## On the elastic constant C44 and volume per atom of crystals that contain aluminium

The table below lists the elastic constant C44 and volume per atom of 14 crystals that contain aluminium. All values were calculated with MACE-MPA-0+D3(BJ) in MACE.

| crystal | C44 (GPa) | volume per atom (Å³) |
|---|---|---|
| AlAgPt3O8 (R3m) | 4.64 | 11.8 |
| AlCd2AgTe4 (I-42m) | 19.09 | 32.6 |
| AlSb (wurtzite) | 22.42 | 28.9 |
| Al2SbP (R3m) | 27.90 | 23.9 |
| Zn2Al2CdO6 (R3m) | 32.06 | 11.3 |
| AlGaCu2O4 (R-3m) | 33.29 | 10.6 |
| AlGaAu2O4 (R-3m) | 36.13 | 11.7 |
| ZnAl2SnO6 (P-3m1) | 51.85 | 11.2 |
| Zn2AlGa3O8 (R-3m) | 69.48 | 10.4 |
| GdAl2GaO6 (R3) | 76.48 | 10.1 |
| LaScAl2O6 (R3) | 94.59 | 10.5 |
| Al3BP2N2 (P-4m2) | 96.59 | 12.7 |
| Al5GaN6 (P3m1) | 99.14 | 10.6 |
| Sc2Al2InN5 (R3m) | 125.54 | 10.3 |

The elastic constant C44 ranges from 4.64 GPa for AlAgPt3O8 to 125.54 GPa for Sc2Al2InN5. Crystals with a higher elastic constant C44 tend to have a smaller volume per atom.

Compare Al3BP2N2 with AlGaCu2O4. The elastic constant C44 is 96.59 GPa for Al3BP2N2 and 33.29 GPa for AlGaCu2O4. The volume per atom, however, is 12.7 Å³ for Al3BP2N2 and 10.6 Å³ for AlGaCu2O4, so it is larger for Al3BP2N2. Averaged over the 3 crystals that contain nitrogen, the elastic constant C44 is 107.09 GPa. For the remaining crystals the mean is 42.54 GPa.